The table below lists the mean nearest-neighbour distance and surface energy of 8 films that contain scandium, all calculated with PET-MAD-S 1.6 in UPET.

```
crystal          crystal structure    film  mean nearest-neighbour distance (Å)  surface energy (J/m²)
ScVC2(11-20)                  R-3m   7.7 Å                                2.045                   2.79
YSc2AlN4(11-20)                R3m   7.9 Å                                2.079                   2.52
ScAlInN3(11-20)               P3m1   6.2 Å                                2.001                   2.17
Sc3Al2N5(100)                 C2/m  10.4 Å                                2.021                   2.16
YSc4N5(110)                   I4/m  20.4 Å                                2.171                   2.05
Sc3In2N5(110)               I4/mmm   4.5 Å                                2.182                   1.13
ScAl2P3(11-20)               P-6m2   5.4 Å                                2.417                   1.13
YSc2In2N5(010)                Imm2   4.6 Å                                2.252                   1.09
```

In most cases, a larger mean nearest-neighbour distance goes together with a lower surface energy. This does not hold for ScVC2(11-20) compared with ScAlInN3(11-20). With a larger mean nearest-neighbour distance, 2.045 Å versus 2.001 Å, ScVC2(11-20) nonetheless has a higher surface energy, 2.79 J/m² versus 2.17 J/m². Close agreement in mean nearest-neighbour distance between YSc4N5(110) (2.171 Å) and Sc3In2N5(110) (2.182 Å) is not matched by their surface energy, which is 2.05 J/m² and 1.13 J/m².